This report covers 9 crystals of space group P2. Their band gaps were obtained from r2SCAN calculations carried out with GPAW. Before these calculations, the structures had already been relaxed with PBE+D3(BJ). The mean atomic mass is not a calculated property here. It is taken straight from the composition given by the formula.

```
crystal,mean atomic mass (u),band gap (eV)
HfSnCl8,58.08,2.834
HfSnI8,131.24,0.695
ZrHfBr4Cl4,73.11,3.265
ZrHfI8,128.49,2.064
ZrHfCl8,55.33,3.997
TaSbCl8,58.63,2.203
VSbBr8,81.19,0.279
TaAsCl8,53.95,2.501
YTaBr4Cl4,73.13,1.588
```

The band gap spans the range from 0.279 eV for VSbBr8 to 3.997 eV for ZrHfCl8. Most crystals with a higher mean atomic mass show a smaller band gap, but this holds as a tendency rather than a rule. The tendency does not hold for ZrHfBr4Cl4 and TaAsCl8. The mean atomic mass of ZrHfBr4Cl4 is higher, 73.11 u compared with 53.95 u, but its band gap, 3.265 eV, is larger than that of TaAsCl8, 2.501 eV.